Calculated values of band gap, density and volume per atom across crystals of space group P-1

The table below lists the band gap, density and volume per atom of 8 crystals of space group P-1, calculated with LDA in VASP. The calculations do not produce the mean atomic mass, which is determined by the formula of each crystal.

| crystal | band gap (eV) | mean atomic mass (u) | density (g/cm³) | volume per atom (Å³) |
|---|---|---|---|---|
| AgSnF6 | 0.0 | 42.57 | 5.3 | 13.4 |
| WSe3 | 0.0 | 105.19 | 7.9 | 22.0 |
| Al5Cu2 | 0.0 | 37.43 | 4.3 | 14.3 |
| VCdBiO6 | 0.7 | 52.04 | 6.7 | 12.9 |
| HfGeSn2O8 | 2.1 | 51.38 | 7.6 | 11.3 |
| Sc2TaNbO8 | 3.7 | 40.98 | 6.0 | 11.3 |
| KLi4NbO5 | 4.1 | 21.80 | 3.5 | 10.3 |
| Ca4Hf3SnO12 | 4.4 | 50.32 | 6.9 | 12.1 |

At 22.0 Å³, the volume per atom of WSe3 is the largest in the set. At the other end, KLi4NbO5 has a volume per atom of 10.3 Å³. Sorting the table by volume per atom shows the band gap generally decreasing, with some exceptions. Ca4Hf3SnO12 and HfGeSn2O8 go against this tendency. Ca4Hf3SnO12 has the larger volume per atom (12.1 Å³ against 11.3 Å³), yet its band gap is larger (4.4 eV against 2.1 eV).

As LDA generally underestimates volumes slightly, the densities it gives are usually a little high.